Below are Young's modulus, Debye temperature, minimum optical phonon frequency and mean nearest-neighbour distance of 16 crystals of three elements. None of the values is measured. They were computed in SevenNet with SevenNet-l3i5.

```
crystal              Young's modulus (GPa)  elastic Debye temperature (K)  min. optical phonon at Γ (cm⁻¹)  mean nearest-neighbour distance (Å)
TaNbC2 (Pmma)                          383                            545                              127                                2.245
Mn2CoPd (P4/mmm)                       164                            379                              124                                2.550
CoNiCu2 (Cm)                           186                            414                              121                                2.475
Zn3CdO4 (P-43m)                         84                            326                               95                                2.041
VSiC2 (P6_3mc)                         180                            618                               92                                1.894
BaTiSe3 (P3m1)                          27                            154                               67                                2.761
InNi2Bi (Pmn2_1)                        68                            199                               67                                2.643
Cu3AuO2 (R-3m)                           8                             83                               57                                1.880
Cr3NiPb4 (P-3m1)                        46                            157                               51                                2.792
BaCa4Si3 (P4/mmm)                       49                            286                               50                                2.990
Mg14SiPb (Amm2)                         25                            221                               37                                3.090
Ta2ZnO6 (P4_2/mnm)                     201                            447                               35                                2.009
Co3Ni2Pd5 (P3m1)                       166                            345                               33                                2.566
TiCo6Si6 (P6/mmm)                      233                            554                               24                                2.352
InSbF6 (R-3)                            15                            150                              -26                                2.056
Ta2Al3C4 (P6_3/mmc)                    173                            421                             -143                                2.060
```

TaNbC2 has the highest minimum optical phonon frequency in the table: 127 cm⁻¹. Ta2Al3C4 has the lowest: -143 cm⁻¹. The minimum optical phonon frequency and the Young's modulus show no clear relation in this table. Read negative phonon frequencies in the table as imaginary frequencies. Their presence means that the structure is not stable in this form.